## Computed electron affinity, ionisation energy and band gap in films that contain selenium

The table below lists the electron affinity, ionisation energy and band gap of 13 films that contain selenium, which I calculated with HSE06@PBE in GPAW. Before these calculations, the structures had been relaxed with another method, namely r2SCAN.

```
crystal           crystal structure    film  electron affinity (eV)  ionisation energy (eV)  band gap (eV)
ZnBeCdSe3(11-20)               P3m1   4.0 Å                   3.206                     6.6            3.4
Zn3SeS2(010)                   Imm2  11.6 Å                   3.467                     6.5            3.0
ZnCdSe2(11-20)                  R3m   8.3 Å                   3.911                     6.3            2.4
CdSe(110)               zinc blende   4.3 Å                   3.630                     6.3            2.7
ZnCdTeSe(11-20)                 R3m   4.3 Å                   3.240                     6.1            2.9
Li2Se(110)             antifluorite   4.3 Å                   1.834                     5.8            4.0
CdPbSeS(11-20)                  R3m   6.1 Å                   3.249                     5.5            2.2
RbBSe3(001)                  P2_1/c   5.9 Å                   2.664                     5.2            2.6
Tl3AsSe2S(010)                   Cm   4.8 Å                   2.412                     5.0            2.6
SrMgSe2(110)                 P4/mmm  14.8 Å                   3.184                     5.0            1.8
Na2Se(110)             antifluorite   4.8 Å                   2.071                     5.0            2.9
Ca3SeS2(11-20)                P-6m2   6.0 Å                   2.264                     5.0            2.7
KHgSe(001)                     C2/m  14.5 Å                   2.265                     3.7            1.4
```

The ionisation energy ranges from 3.7 eV for KHgSe(001) up to 6.6 eV for ZnBeCdSe3(11-20). If I compare two crystals from the table, the one with the larger electron affinity more often than not has the higher ionisation energy. Not every pair fits. For SrMgSe2(110) and Li2Se(110) the electron affinity is 3.184 eV and 1.834 eV, the ionisation energy 5.0 eV and 5.8 eV, so SrMgSe2(110) has the lower ionisation energy in spite of its larger electron affinity.